**Hafnium vacancies, with calculated maximum shift of a host atom and defect formation energy**

The maximum shift of a host atom and defect formation energy listed here for 13 hafnium vacancies are calculated values. We obtained them with SevenNet-0 in SevenNet 0.13.0.

<table>
<tr><th>crystal</th><th>crystal structure</th><th>defect</th><th>max. shift of a host atom (Å)</th><th>defect formation energy (eV)</th></tr>
<tr><td>ZrHf3O8</td><td>Pmm2</td><td>Hf vacancy (site 1 of 2), cell of 23 atoms</td><td>0.53</td><td>15.564</td></tr>
<tr><td>HfO2</td><td>P4_2/mnm</td><td>Hf vacancy, cell of 23 atoms</td><td>0.20</td><td>5.916</td></tr>
<tr><td>Hf3TaNb2C6</td><td>P-3m1</td><td>Hf vacancy (site 2 of 2), cell of 35 atoms</td><td>0.07</td><td>5.734</td></tr>
<tr><td>HfSnO4</td><td>Cmmm</td><td>Hf vacancy, cell of 23 atoms</td><td>0.19</td><td>16.696</td></tr>
<tr><td>Hf4Ni4Si3Pb</td><td>P-43m</td><td>Hf vacancy (site 1 of 2), cell of 23 atoms</td><td>0.14</td><td>3.243</td></tr>
<tr><td>HfCo2Si2</td><td>I4/mmm</td><td>Hf vacancy, −1.5% biaxial strain in the (001) plane, cell of 24 atoms</td><td>0.11</td><td>3.526</td></tr>
<tr><td>MgHf2ZnO6</td><td>R3</td><td>Hf vacancy (site 1 of 2), cell of 39 atoms</td><td>0.50</td><td>15.789</td></tr>
<tr><td>HfTi3O8</td><td>P-4m2</td><td>Hf vacancy, cell of 47 atoms</td><td>0.32</td><td>15.439</td></tr>
<tr><td>Hf3TiO8</td><td>I-42m</td><td>Hf vacancy (8-fold site), cell of 23 atoms</td><td>0.47</td><td>16.030</td></tr>
<tr><td>Ba2Hf7O16</td><td>R-3</td><td>Hf vacancy (6-fold site), cell of 24 atoms</td><td>0.21</td><td>17.258</td></tr>
<tr><td>Zr2HfTiSi4</td><td>Pm</td><td>Hf vacancy, cell of 31 atoms</td><td>0.06</td><td>2.995</td></tr>
<tr><td>Hf2Si3C5</td><td>P3m1</td><td>Hf vacancy (site 1 of 2), cell of 29 atoms</td><td>0.26</td><td>8.059</td></tr>
<tr><td>HfNbN2</td><td>P-6m2</td><td>Hf vacancy, cell of 35 atoms</td><td>0.08</td><td>2.416</td></tr>
</table>

As a rule, the maximum shift of a host atom is larger where the defect formation energy is higher. This is a tendency, not a strict law. The Hf vacancy in HfSnO4 and the Hf vacancy in HfTi3O8 go against this tendency. The Hf vacancy in HfSnO4 has the higher defect formation energy of the two (16.696 eV against 15.439 eV), yet its maximum shift of a host atom (0.19 Å) is smaller than that of the Hf vacancy in HfTi3O8 (0.32 Å). The defect formation energy is almost the same for the Hf vacancy in ZrHf3O8 (15.564 eV) and the Hf vacancy in HfTi3O8 (15.439 eV), yet the maximum shift of a host atom differs clearly, 0.53 Å against 0.32 Å. Each defect is neutral. Its energy is for atoms taken from or returned to the pure elements.